Results for crystals that contain selenium, Poisson's ratio, volume per atom and minimum optical phonon frequency

Calculated Poisson's ratio, volume per atom and minimum optical phonon frequency are given for 8 crystals that contain selenium. The calculations were done with PBEsol in VASP.

| crystal | structure | Poisson's ratio | volume per atom (Å³) | min. optical phonon at Γ (cm⁻¹) |
|---|---|---|---|---|
| Zn4CdSe3S2 | I-4m2 | 0.325 | 22.12 | 42 |
| MgZn2Se3 | Imm2 | 0.331 | 23.65 | 63 |
| TlCuSe2 | I-42d | 0.349 | 25.17 | 45 |
| Mg3Zn2CdSe3S3 | P31m | 0.352 | 23.40 | 61 |
| Cd3Te2Se | Imm2 | 0.353 | 32.11 | 34 |
| InCuSe2 | P3m1 | 0.359 | 24.09 | 28 |
| Hg5Se2S3 | I-4m2 | 0.383 | 26.88 | 15 |
| Cu2Ag2TeSe | P4mm | 0.428 | 18.09 | 31 |

On the whole, the minimum optical phonon frequency is lower in crystals whose Poisson's ratio is higher. The trend is not without exceptions. Against this tendency, the minimum optical phonon frequency of Mg3Zn2CdSe3S3 (61 cm⁻¹) is higher than that of Zn4CdSe3S2 (42 cm⁻¹), although Mg3Zn2CdSe3S3 has a higher Poisson's ratio (0.352 against 0.325).